Crystals of space group Amm2 that contain fluorine: mean nearest-neighbour distance, formation energy and lattice parameter b

Here 11 crystals of space group Amm2 that contain fluorine are set side by side by their mean nearest-neighbour distance, formation energy and lattice parameter b. Every value was computed with SevenNet-0 using SevenNet.

| crystal | mean nearest-neighbour distance (Å) | formation energy (eV/atom) | b (Å) |
|---|---|---|---|
| CsPbF3 | 2.601 | −2.5169 | 9.68 |
| NbS2F | 2.180 | −1.3110 | 9.49 |
| BaPb3HF7 | 2.512 | −2.3539 | 8.43 |
| BaSrPb2HF7 | 2.488 | −2.7398 | 8.43 |
| BaSr3HF7 | 2.538 | −3.4702 | 8.42 |
| Sr3ZnHF7 | 2.310 | −3.0409 | 8.18 |
| Sr3CaHF7 | 2.466 | −3.4709 | 8.15 |
| Sr3MgHF7 | 2.292 | −3.2856 | 7.79 |
| NbO2F | 1.942 | −2.6643 | 7.78 |
| Mg3CdH6F2 | 1.929 | −0.8025 | 6.67 |
| Nb2SbO7F | 1.992 | −2.1739 | 6.53 |

The lattice parameter b spans a range from 6.53 Å for Nb2SbO7F up to 9.68 Å for CsPbF3. There is a general trend linking the two properties. Crystals whose mean nearest-neighbour distance is larger mostly have a lattice parameter b that is larger too. Not every crystal follows suit. Although BaSr3HF7 exceeds NbS2F in mean nearest-neighbour distance, with 2.538 Å against 2.180 Å, its lattice parameter b of 8.42 Å is smaller than that of NbS2F, which is 9.49 Å. A mean lattice parameter b of 8.85 Å for the 3 crystals that contain lead stands against 7.88 Å for all the others.